Results for nitrogen vacancies: maximum shift of a host atom, defect formation energy, density of states near the Fermi level and outward shift of the neighbours

The following 12 nitrogen vacancies are shown with maximum shift of a host atom, defect formation energy, density of states near the Fermi level and outward shift of the neighbours. The calculations used PBE and were run in VASP.

```
crystal   crystal structure                                                     defect  max. shift of a host atom (Å)  defect formation energy (eV)  DOS within 0.4 eV of the Fermi level (states/eV per atom)  mean outward shift of neighbours (Å)
W4MoN5                P-6m2                  N vacancy (site 2 of 3), cell of 39 atoms                           0.12                        −0.582                                                      0.447                                 −0.05
NbMoN2                 P3m1                  N vacancy (site 1 of 4), cell of 31 atoms                           0.07                         1.565                                                      0.365                                  0.00
TiMoN2                 P3m1                  N vacancy (site 2 of 4), cell of 31 atoms                           0.07                         2.799                                                      0.517                                  0.06
ZrHfTiN3               I4mm  N vacancy (next to 4 Hf, 1 Ti and 1 Zr), cell of 29 atoms                           0.05                         3.317                                                      0.395                                  0.04
ZrTaCN                  R3m                                N vacancy, cell of 27 atoms                           0.07                         2.162                                                      0.336                                  0.05
NbW2CN2                P3m1                  N vacancy (next to 6 W), cell of 23 atoms                           0.03                         1.809                                                      0.347                                 −0.02
Zn3BN3               P4/mmm                  N vacancy (6-fold site), cell of 27 atoms                           0.10                         1.176                                                      0.101                                 −0.01
W3MoN4                   Cm                  N vacancy (next to 6 W), cell of 23 atoms                           0.04                        −0.151                                                      0.448                                 −0.03
TaWCN                  Pmm2                                N vacancy, cell of 31 atoms                           0.03                         3.859                                                      0.236                                  0.01
WMoN2                  P3m1                  N vacancy (site 3 of 4), cell of 31 atoms                           0.08                         1.091                                                      0.411                                 −0.02
MgHg2N2               P-3m1                                N vacancy, cell of 34 atoms                           0.23                        −3.176                                                      0.427                                  0.01
ZrTiNbN3               Imm2                  N vacancy (site 1 of 3), cell of 29 atoms                           0.08                         2.392                                                      0.430                                  0.06
```

The table can be split by whether the crystals contain titanium. The 3 that do have a mean outward shift of the neighbours of 0.05 Å. The others have a mean of −0.01 Å. In general, the larger the outward shift of the neighbours, the higher the defect formation energy. One exception is the N vacancy in MgHg2N2 against the N vacancy in NbW2CN2. The N vacancy in MgHg2N2 has the larger outward shift of the neighbours (0.01 Å against −0.02 Å), but its defect formation energy is lower: −3.176 eV against 1.809 eV. The energies are for neutral defects. The reference for exchanged atoms is the pure elements.